### Table of calculated density of states near the Fermi level and net spin moment per atom for crystals of space group P-6m2

For 13 crystals of space group P-6m2, the density of states near the Fermi level and net spin moment per atom given in the table were obtained from PBE calculations performed with CP2K 2026.2. The crystal structures used in these calculations had previously been relaxed at the PBE+D3(BJ) level. The column of mean atomic masses is derived from the formulas and is not a result of the calculations.

| crystal | mean atomic mass (u) | DOS within 0.2 eV of the Fermi level (states/eV per atom) | net moment per atom (μB) |
|---|---|---|---|
| NbVS4 | 45 | 0.93 | 0.00 |
| VMoS4 | 46 | 0.29 | 0.12 |
| NbFeS4 | 46 | 0.92 | 0.00 |
| NbVSe2S2 | 61 | 0.70 | 0.14 |
| TiTeS | 69 | 0.74 | 0.03 |
| VMoSe4 | 77 | 0.21 | 0.15 |
| VMoTe2S2 | 78 | 0.62 | 0.08 |
| TaVSe4 | 91 | 0.53 | 0.16 |
| TiReSe4 | 92 | 0.64 | 0.09 |
| VWSe4 | 92 | 0.23 | 0.15 |
| VWTe2S2 | 92 | 0.35 | 0.15 |
| ReSnTe2S2 | 104 | 0.56 | 0.03 |
| ReTeSe | 131 | 0.83 | 0.11 |

Of all entries, NbVS4 shows the highest density of states near the Fermi level, 0.93 states/eV per atom, and VMoSe4 the lowest, 0.21 states/eV per atom. Across the table, the net spin moment per atom generally runs opposite to the density of states near the Fermi level: where the density of states near the Fermi level is higher, the net spin moment per atom is usually smaller. This trend does not hold for every pair, however. Of ReTeSe and ReSnTe2S2, ReTeSe has the higher density of states near the Fermi level (0.83 states/eV per atom against 0.56 states/eV per atom), yet its net spin moment per atom (0.11 μB) is larger than that of ReSnTe2S2 (0.03 μB). A further exception concerns NbVSe2S2 and VMoTe2S2: although NbVSe2S2 has the higher density of states near the Fermi level (0.70 states/eV per atom against 0.62 states/eV per atom), its net spin moment per atom of 0.14 μB is larger than the 0.08 μB found for VMoTe2S2. A mean density of states near the Fermi level of 0.85 states/eV per atom is found for the 3 crystals that contain niobium, against 0.50 states/eV per atom for the remaining crystals.